Calculations with HSE06@PBE in GPAW 26.7.0 provided the band gap and ionisation energy of the 16 single layers collected in the following table. The atomic positions and cell shapes were taken from earlier relaxations carried out with r2SCAN+D3(BJ).

| crystal | band gap (eV) | ionisation energy (eV) |
|---|---|---|
| PbF4 | 4.5 | 11.97 |
| ZrMo2O8 | 5.1 | 9.99 |
| Cd3Br4Cl2 | 4.6 | 8.16 |
| BiBr3 | 3.8 | 7.72 |
| SbAsO4 | 5.1 | 7.53 |
| HfS2 | 2.2 | 6.94 |
| Bi2S3 | 1.7 | 6.79 |
| As2S3 | 3.2 | 6.47 |
| ZrHf3Se8 | 1.4 | 6.00 |
| WS2 | 2.4 | 5.90 |
| Sb2S3 | 2.0 | 5.82 |
| AuBr | 2.9 | 5.81 |
| B2AsN | 2.2 | 5.69 |
| Mg2H2O3 | 4.3 | 5.11 |
| WMoTe4 | 1.5 | 4.89 |
| AsPTe3 | 0.7 | 4.70 |

On average, the band gap is 4.8 eV for the 3 crystals that contain oxygen and 2.5 eV for the others. Crystals with a larger band gap generally have a higher ionisation energy as well, although the relation is not strict. A counterexample is provided by Mg2H2O3 and Bi2S3. With a band gap of 4.3 eV, Mg2H2O3 exceeds the 1.7 eV of Bi2S3 in this respect, yet its ionisation energy is lower: 5.11 eV, as opposed to 6.79 eV for Bi2S3.